# Table: volume per atom and effective electron mass for crystals that contain yttrium

I calculated the volume per atom and effective electron mass of 10 crystals that contain yttrium with PBE in VASP. The results are in the table.

```
crystal            volume per atom (Å³)  electron mass (mₑ)
CsYSO (Pmm2)                       30.7                0.46
Y3BePS4 (P-43m)                    22.5                1.10
Y2TaNbO8 (P-4m2)                   15.0                0.49
La2YScO6 (P3m1)                    14.5                1.36
YSc3ZrHfO10 (Cm)                   14.2                2.78
Y4Sc2InBN8 (Pm)                    14.2                0.41
Y2AlInN4 (Cm)                      13.2                0.19
Y12SiO20 (I23)                     12.9                2.43
SrYTaZnO6 (F-43m)                  12.8                0.78
YSc2In2N5 (Cm)                     12.8                0.46
```

With volumes per atom of 12.9 Å³ and 12.8 Å³, Y12SiO20 and SrYTaZnO6 are close in volume per atom, yet their effective electron masses of 2.43 mₑ and 0.78 mₑ are not. Across these crystals, the volume per atom says little about the effective electron mass.